Calculated transverse speed of sound, mean nearest-neighbour distance, shear modulus and elastic constant C12 are tabulated for 12 crystals of space group P3m1. Calculations were done with PET-MAD-S 1.6 in UPET.

```
crystal,transverse speed of sound (km/s),mean nearest-neighbour distance (Å),shear modulus (GPa),C12 (GPa)
GaBN2,5.0,1.65,131,175.7
ZnSiN2,4.6,1.78,105,122.3
GaAlN2,5.0,1.91,118,125.5
MgZrN2,3.9,2.08,72,111.0
TaNb2VN4,4.8,2.18,219,144.8
Hf2WCN2,3.6,2.23,180,146.2
CdSiAs2,2.2,2.41,23,46.7
Si3Sn,3.4,2.42,41,47.5
GaIn2B3Sb6,2.3,2.43,31,29.6
Mg6TeSe3S2,2.4,2.53,18,37.6
CdHg2Te2Se,1.2,2.76,10,31.4
CdSnPbSe3,1.7,2.95,21,42.4
```

A higher elastic constant C12 mostly goes with a higher shear modulus here. Compare GaBN2 (elastic constant C12 175.7 GPa, shear modulus 131 GPa) with TaNb2VN4 (elastic constant C12 144.8 GPa, shear modulus 219 GPa). GaBN2 has the higher elastic constant C12, yet the lower shear modulus. One more exception concerns Mg6TeSe3S2 and GaIn2B3Sb6. The elastic constant C12 is higher for Mg6TeSe3S2 (37.6 GPa) than for GaIn2B3Sb6 (29.6 GPa), while the shear modulus of Mg6TeSe3S2 (18 GPa) is lower than that of GaIn2B3Sb6 (31 GPa).